Calculated volume per atom and formation energy of crystals that contain zinc

For 11 crystals that contain zinc, the volume per atom and formation energy were calculated with MACE-MPA-0 using MACE, and the values are given below. The mean atomic mass is included for reference and follows from the formula rather than from the calculations.

```
crystal,volume per atom (Å³),mean atomic mass (u),formation energy (eV/atom)
Zn3Se2S (P-3m1),18.35,64.36,-0.45
Zn4TeS3 (Amm2),22.45,60.66,-0.67
ZnCd5O6 (C2/m),13.03,60.29,-1.18
ZnCd3O4 (Pmmm),12.76,58.33,-1.18
Zn2Co6SeC (P4/mmm),13.15,57.53,0.42
Na4ZnCdFe2As4 (I-42m),20.41,56.76,-0.23
Zn4P2S (P4/mmm),18.23,50.79,-0.02
SrZnO2 (Pnma),14.28,46.25,-2.22
Zn4SiS6 (Cc),20.37,43.81,-0.71
CaZn5B2N6 (I4/mmm),11.57,33.76,-0.14
ZnBeO2 (I-42d),9.34,26.60,-2.19
```

The highest formation energy in the table is found for Zn2Co6SeC (0.42 eV/atom), the lowest for SrZnO2 (-2.22 eV/atom). No clear relation between the formation energy and the volume per atom is seen in this table. For the 4 entries that contain oxygen, the mean formation energy comes to -1.69 eV/atom. The other entries give a mean of -0.26 eV/atom.